Computed work function and density of states near the Fermi level for films that contain cobalt

Listed below are 12 films that contain cobalt with their work function and density of states near the Fermi level, each worked out in VASP 6.6.1 with optB88-vdW. The atomic positions and cell shapes were relaxed in advance, using PBEsol.

| crystal | crystal structure | film | work function (eV) | DOS within 0.2 eV of the Fermi level (states/eV per atom) |
|---|---|---|---|---|
| HfCo(110) | – | 9 Å, Hf at the surface | 4.2 | 0.7 |
| CoAg2Sn(100) | P4/nmm | 6.1 Å | 4.6 | 0.9 |
| MnBe2Co(110) | Heusler | 3.7 Å | 4.8 | 0.6 |
| V4Co5Si6(110) | – | 9 Å, V at the surface | 4.9 | 0.8 |
| GaCoAgAu(110) | P4mm | 8.2 Å | 4.9 | 0.7 |
| CoRuSi2(110) | P4/mmm | 8.1 Å | 4.9 | 0.4 |
| Co4BP3(001) | – | 11 Å, B at the surface | 5.1 | 0.5 |
| FeCo(010) | – | 10 Å, Fe at the surface | 5.2 | 1.0 |
| Co3Si(0001) | P6_3/mmc | 5.9 Å | 5.2 | 1.7 |
| CoSi2(111) | fluorite | 15.3 Å | 5.3 | 0.5 |
| Fe3Co5Ru2(010) | – | 10 Å, Ru at the surface | 5.3 | 1.3 |
| Co2Cu5(0001) | – | 14 Å, Co at the surface | 5.5 | 0.7 |

The density of states near the Fermi level does not follow the work function in any obvious way across this set of crystals.